Crystals that contain magnesium compared by effective hole mass and effective electron mass

Below are the effective hole mass and effective electron mass of 14 crystals that contain magnesium, all calculated in GPAW 26.7.0 at the PBE level. These calculations do not show whether all of these crystals can be made. Some exist only on paper.

\begin{tabular}{lrr}
\hline
crystal & hole mass (mₑ) & electron mass (mₑ) \\
\hline
MgCd3Se4 (P-43m) & 0.257 & 0.100 \\
MgCdSeS (Pmm2) & 0.414 & 0.170 \\
MgTe (P6\_3mc) & 0.461 & 0.173 \\
Mg4ZnCd3Se3S5 (Cm) & 0.558 & 0.176 \\
Mg6SeS5 (P3m1) & 0.735 & 0.250 \\
CaMgNF (I-4m2) & 0.966 & 0.254 \\
CaMgCdS3 (P-62m) & 0.698 & 0.261 \\
Mg5HgO6 (P2/m) & 1.111 & 0.291 \\
Mg2ZnO3 (C2/m) & 1.974 & 0.292 \\
Mg9ZnCd2O12 (C2/m) & 1.031 & 0.330 \\
MgZn4SnO6 (Cm) & 2.344 & 0.400 \\
MgF2 (rutile) & 3.106 & 0.526 \\
MgHfTiPbO6 (R3m) & 1.709 & 1.029 \\
Mg2ZrTiS6 (R3) & 0.653 & 1.317 \\
\hline
\end{tabular}

The largest effective electron mass belongs to Mg2ZrTiS6 (1.317 mₑ), the smallest to MgCd3Se4 (0.100 mₑ). Where the effective electron mass is larger, the effective hole mass tends to be larger too. Compare Mg2ZrTiS6 and Mg5HgO6: the effective electron mass is 1.317 mₑ against 0.291 mₑ, so larger for Mg2ZrTiS6, but the effective hole mass of Mg2ZrTiS6, 0.653 mₑ, is smaller than the 1.111 mₑ of Mg5HgO6. The 4 crystals that contain selenium average 0.174 mₑ in effective electron mass, the others 0.487 mₑ.